Computed minimum direct gaps of selected crystals that contain potassium

Listed are 13 crystals that contain potassium together with their minimum direct gaps. The values were calculated in CP2K with PBE+D4. All structures used here were previously relaxed with PBEsol. While the other quantities are calculated, the mean atomic mass is fixed by the chemical formula.

| crystal | minimum direct gap (eV) | mean atomic mass (u) |
|---|---|---|
| KC (I4_1/acd) | 3.326 | 25.55 |
| K2NaGaCl6 (Fm-3m) | 2.793 | 38.36 |
| KLiSe2 (P6_3/mmc) | 0.912 | 51.00 |
| KCaLuH6 (P-6m2) | 2.063 | 28.91 |
| K5AuAs2 (P6_3/mmc) | 0.472 | 67.79 |
| KLaC2O6 (Cm) | 4.685 | 29.80 |
| KF (rock salt) | 6.323 | 29.05 |
| KNaH2O2 (Pm) | 2.941 | 16.02 |
| KLuMgH6 (P3m1) | 2.044 | 27.16 |
| KLuZnH6 (P3m1) | 1.550 | 31.72 |
| KLuCdH6 (P3m1) | 1.503 | 36.95 |
| KSe3I (R3m) | 0.921 | 80.58 |
| KAlF4 (Cmmm) | 6.700 | 23.68 |

In general, a higher mean atomic mass goes together with a smaller minimum direct gap in this set, although the relation is not strict. KLaC2O6 and KLuMgH6 illustrate that the relation is not strict: KLaC2O6 has the higher mean atomic mass of the two (29.80 u against 27.16 u), yet the larger minimum direct gap (4.685 eV against 2.044 eV). For KCaLuH6 and KF the mean atomic mass is nearly identical (28.91 u and 29.05 u), while the minimum direct gap differs noticeably (2.063 eV and 6.323 eV).